# Crystals of space group P4/nmm: calculated elastic constant C33, volume per atom and elastic constant C13

The table below collects the calculated elastic constant C33, volume per atom and elastic constant C13 of 10 crystals of space group P4/nmm, obtained with PBEsol in VASP.

| crystal | C33 (GPa) | volume per atom (Å³) | C13 (GPa) |
|---|---|---|---|
| Na2ScH4ClO4 | 38 | 12.9 | 26 |
| YScN2 | 373 | 12.8 | 89 |
| CsKS | 33 | 34.7 | 15 |
| SrZnPF | 92 | 17.7 | 41 |
| HfSiO | 467 | 12.7 | 90 |
| NaSnSb | 33 | 32.4 | 20 |
| HfSiS | 263 | 16.2 | 87 |
| SrHCl | 62 | 18.9 | 31 |
| BaHI | 36 | 27.4 | 20 |
| Cu2Sb | 192 | 15.8 | 87 |

With 34.7 Å³, CsKS has the largest volume per atom in the table, and HfSiO has the smallest, at 12.7 Å³. In general, a larger volume per atom goes with a lower elastic constant C13, though not in every case. One exception is SrZnPF: its volume per atom is larger than that of Na2ScH4ClO4 (17.7 Å³ against 12.9 Å³), yet its elastic constant C13, 41 GPa, is higher than that of Na2ScH4ClO4, 26 GPa. Despite almost equal volumes per atom, 12.9 Å³ for Na2ScH4ClO4 and 12.8 Å³ for YScN2, the two differ clearly in elastic constant C13: 26 GPa against 89 GPa.